# Computed density, minimum optical phonon frequency, maximum zone-centre phonon frequency without LO shift and mean nearest-neighbour distance, crystals that contain lead

Below are density, minimum optical phonon frequency, maximum zone-centre phonon frequency without LO shift and mean nearest-neighbour distance of 14 crystals that contain lead. All values come from PET-OMat-S calculations run in UPET 0.3.1.

```
crystal     structure  density (g/cm³)  min. optical phonon at Γ (cm⁻¹)  max. phonon at Γ, no LO shift (cm⁻¹)  mean nearest-neighbour distance (Å)
Si3Pb3N8           R3            7.324                            61.03                                 901.7                                 1.85
LaTaPb2O6        Pmm2            7.606                          -116.90                                 816.4                                 2.10
SiPbC2            R3m            7.484                           141.87                                 774.3                                 1.99
SiPbC2           P3m1            7.473                           137.19                                 766.8                                 2.00
Ca2SnPbO6        I4/m            6.049                          -188.28                                 680.5                                 2.16
Zn2Pb2As3P         C2            6.183                            48.37                                 303.9                                 2.50
Mg3PbS4         Pm-3m            4.087                            67.96                                 249.8                                 2.75
Ag2GePbS4        C2/m            6.369                           -76.61                                 242.4                                 2.67
IrRuGePb         P4mm           13.993                            30.03                                 214.6                                 2.71
MgPb2Te2Se      P-3m1            6.984                            42.02                                 202.0                                 3.06
Cd3PbSe4         Amm2            5.499                            21.72                                 164.7                                 2.73
Cd2PbTe3         P3m1            5.619                            13.51                                 135.4                                 2.92
GdYPt2Pb2         R3m           11.217                            40.81                                 132.7                                 2.92
GaPb3           Fm-3m            9.710                            51.01                                  64.6                                 3.37
```

Of all entries, GaPb3 has the largest mean nearest-neighbour distance at 3.37 Å, while Si3Pb3N8 has the smallest at 1.85 Å. The mean nearest-neighbour distance tends to fall as the maximum zone-centre phonon frequency without LO shift rises, with some exceptions. The comparison between Mg3PbS4 and IrRuGePb breaks the pattern. The maximum zone-centre phonon frequency without LO shift is 249.8 cm⁻¹ for Mg3PbS4 and 214.6 cm⁻¹ for IrRuGePb, but the mean nearest-neighbour distance of Mg3PbS4, 2.75 Å, is larger than the 2.71 Å found for IrRuGePb.

Any frequency listed below zero is imaginary, which means this form of the structure is not stable.